For 7 crystals that contain bismuth, band gaps were computed with CP2K 2026.2 at the LDA level and are collected below. Geometry relaxation had been carried out with PBEsol before these calculations. Mean atomic mass is derived from composition, not from the calculations.

```
crystal	band gap (eV)	mean atomic mass (u)
CuBiS2 (Pnma)	0.4	84.16
LaBi3O8 (Cm)	0.7	74.49
CaMnBiBr (Pmm2)	0.0	95.97
Ga2In2BiP3 (Cm)	0.0	83.87
SiBi12O20 (I23)	2.2	86.54
TiAlBi2O6 (R3)	0.0	58.88
BiVO4 (I4_1/a)	2.0	53.99
```

Across these crystals, band gap does not follow mean atomic mass in any evident way. The 4 crystals that contain oxygen have a mean band gap of 1.2 eV, the others 0.1 eV. Band gaps calculated with LDA are usually smaller than measured ones.